Calculated minimum direct gaps for crystals of two elements

The values of minimum direct gaps shown here for 8 crystals of two elements were obtained from calculations with RS-DDH, run in VASP. All crystals were first relaxed with r2SCAN+D3(BJ), and the calculations were then performed on the relaxed structures. The mean atomic mass in the table comes from the formula of each crystal rather than from the calculations.

| crystal | mean atomic mass (u) | minimum direct gap (eV) |
|---|---|---|
| InSe (P6_3mc) | 96.9 | 1.163 |
| SnO (Pmn2_1) | 67.4 | 2.860 |
| SnS2 (CdI2 type) | 60.9 | 2.782 |
| Bi2Te3 (R-3m) | 160.2 | 0.640 |
| InSe (P-6m2) | 96.9 | 1.210 |
| ZrS2 (R-3m) | 51.8 | 2.669 |
| AlSe (P6_3mc) | 53.0 | 3.152 |
| GaSe (P6_3mc) | 74.3 | 1.902 |

On the whole, mean atomic mass and minimum direct gap move in opposite directions here: where the mean atomic mass is higher, the minimum direct gap is mostly smaller. A departure from this pattern is seen for SnO and ZrS2. Their mean atomic masses are 67.4 u and 51.8 u, so SnO has the higher mean atomic mass, but the minimum direct gaps are 2.860 eV and 2.669 eV, so the minimum direct gap of SnO is larger.